This exercise uses calculated data for 12 crystals that contain antimony. The table gives estimated Vickers hardness and elastic constant C33, obtained with PET-MAD-S 1.6 in UPET.

```
crystal            estimated Vickers hardness (GPa)  C33 (GPa)
InBSb2 (P3m1)                                   4.2        141
In4Sb3P (P-4m2)                                 3.4         67
Al3Ga3Sb5P (P3m1)                               4.8        117
AlIn2SbP2 (I-4m2)                               4.3         88
GaIn2Sb3 (I-4m2)                                3.6         66
Ga3SbAsP (P3m1)                                 5.8        134
Al3SbAs2 (P3m1)                                 5.2        127
Ga3SbAs2 (I-4m2)                                5.6         93
Ga2SbAs (R3m)                                   5.2        118
InBSb2 (P-4m2)                                  4.6        108
Ga2InSb3 (P3m1)                                 3.8         92
AlGa3Sb4 (P-4m2)                                4.2         74
```

There is a general trend between the elastic constant C33 and the estimated Vickers hardness. It is not strict, but a higher elastic constant C33 mostly means a higher estimated Vickers hardness. An example against the trend is InBSb2 (P3m1) compared with Ga3SbAs2. With 141 GPa against 93 GPa, InBSb2 (P3m1) has the higher elastic constant C33. Its estimated Vickers hardness, however, is lower: 4.2 GPa against 5.6 GPa. Of the crystals in the table, 4 contain arsenic. Their average elastic constant C33 is 118 GPa. For the remaining crystals the average is 94 GPa. Two crystals can match in the elastic constant C33 and still differ in the estimated Vickers hardness. For Ga3SbAs2 and Ga2InSb3 the elastic constants C33 are 93 GPa and 92 GPa. The estimated Vickers hardnesses are 5.6 GPa and 3.8 GPa.